In this table you will find 19 crystals that contain fluorine. I computed their elastic constant C44, density and shear modulus with SevenNet-0, running SevenNet 0.13.0.

```
crystal    structure  C44 (GPa)  density (g/cm³)  shear modulus (GPa)
Li4NiF7        F-43m       17.4            2.409                 11.2
LiMgAlF6       P-31c       58.4            3.100                 48.8
Mg4OF6      P4_2/nmc       18.1            3.198                 34.7
Rb2ClF        P4/mbm        1.1            3.232                  4.7
Mg2SnF6        P-62m       19.0            3.719                 22.3
CaTiO2F2         R3m       80.8            3.793                 28.6
BaAlBO3F2      P-62c       31.6            4.271                 34.4
NaInF4          R-3m       28.0            4.420                 21.8
Sr2NF           R-3m       21.3            4.463                 26.3
Ca3PbF8        Pm-3m       23.7            4.464                 30.3
Cs2LiLaF6      Fm-3m       19.7            4.595                  9.2
Sr3PbF8        Pm-3m       25.4            5.049                 28.4
Cs2SnPbF6     P4/mmm       11.2            5.127                 16.0
RbTlSnF6        P3m1        8.0            5.270                  8.0
NaBiF4          R-3m       20.9            5.466                 22.6
SrPbF4          R-3m       29.5            5.920                 27.5
LuAgF4          R-3m       11.1            6.745                 20.0
LuYO2F2          R3m       75.6            7.132                 62.9
LiHg5O3F5        R3m        6.7            8.464                  8.1
```

If we sort the table by elastic constant C44, Rb2ClF comes at one end with 1.1 GPa and CaTiO2F2 at the other with 80.8 GPa. As a rough rule, the higher the elastic constant C44, the higher the shear modulus, with some exceptions.

Compare NaInF4 and Mg4OF6. The elastic constant C44 is 28.0 GPa for NaInF4 and 18.1 GPa for Mg4OF6, the shear modulus 21.8 GPa and 34.7 GPa. Here the crystal with the higher elastic constant C44 has the lower shear modulus, contrary to the trend. Among the 5 crystals that contain oxygen, the elastic constant C44 averages 42.6 GPa. Among the others it averages 21.1 GPa.